**Calculated lattice parameter a and density of crystals with the rock-salt structure**

Below are the lattice parameter a and density of 11 crystals with the rock-salt structure. These were computed, not measured. We used PBEsol+D4 as run in VASP. The mean atomic mass in the table followed directly from each formula.

```
crystal,mean atomic mass (u),a (Å),density (g/cm³)
LiCl,21.20,5.030,2.2
NaI,74.95,6.352,3.9
InP,72.90,5.420,6.1
YSb,105.33,6.081,6.2
ZrC,51.62,4.658,6.8
InAs,94.87,5.615,7.1
PbS,119.63,5.862,7.9
PbTe,167.40,6.389,8.5
TlS,118.22,5.682,8.6
PbSe,143.09,6.055,8.6
HgTe,164.09,5.957,10.3
```

A higher mean atomic mass generally went with a larger lattice parameter a. This was a tendency, not a strict rule. Compare PbS with NaI. The mean atomic mass of PbS was 119.63 u, that of NaI was 74.95 u. The lattice parameter a came to 5.862 Å and 6.352 Å. So the lattice parameter a of PbS was smaller, against the tendency. The same happened with HgTe and YSb. HgTe had a higher mean atomic mass (164.09 u for HgTe, 105.33 u for YSb). But its lattice parameter a was smaller, at 5.957 Å compared with 6.081 Å. Of all the crystals, PbTe reached the largest lattice parameter a: 6.389 Å. ZrC had the smallest lattice parameter a: 4.658 Å.